## Results for crystals of space group R3m: elastic constant C12 and minimum optical phonon frequency

Listed below are the elastic constant C12 and minimum optical phonon frequency of 10 crystals of space group R3m. The numbers come from calculations with PET-OMat-S as the method and UPET as the code.

| crystal | C12 (GPa) | min. optical phonon at Γ (cm⁻¹) |
|---|---|---|
| Nb3VWC5 | 178.49 | 64.28 |
| ZrTi2Nb2N5 | 163.89 | 98.56 |
| Mn3CoN | 153.25 | 121.63 |
| Ni3Cu3Sn2 | 113.75 | 50.89 |
| CdRuP2 | 105.56 | 48.81 |
| CaMnSeS | 45.95 | 101.00 |
| Ga7As3P4 | 38.35 | 37.87 |
| MnAlSbS | 36.47 | 55.01 |
| AlGa6Sb4As3 | 29.56 | 27.41 |
| Ga7Sb6P | 27.52 | 26.29 |

The highest minimum optical phonon frequency in this set belongs to Mn3CoN (121.63 cm⁻¹) and the lowest to Ga7Sb6P (26.29 cm⁻¹). Crystals with a higher elastic constant C12 tend to have a higher minimum optical phonon frequency as well. The elastic constant C12 of Nb3VWC5 is higher than that of Mn3CoN, 178.49 GPa compared with 153.25 GPa, and still its minimum optical phonon frequency is lower: 64.28 cm⁻¹ for Nb3VWC5, 121.63 cm⁻¹ for Mn3CoN. For the 3 crystals that contain gallium, the minimum optical phonon frequency averages 30.52 cm⁻¹. The others average 77.17 cm⁻¹.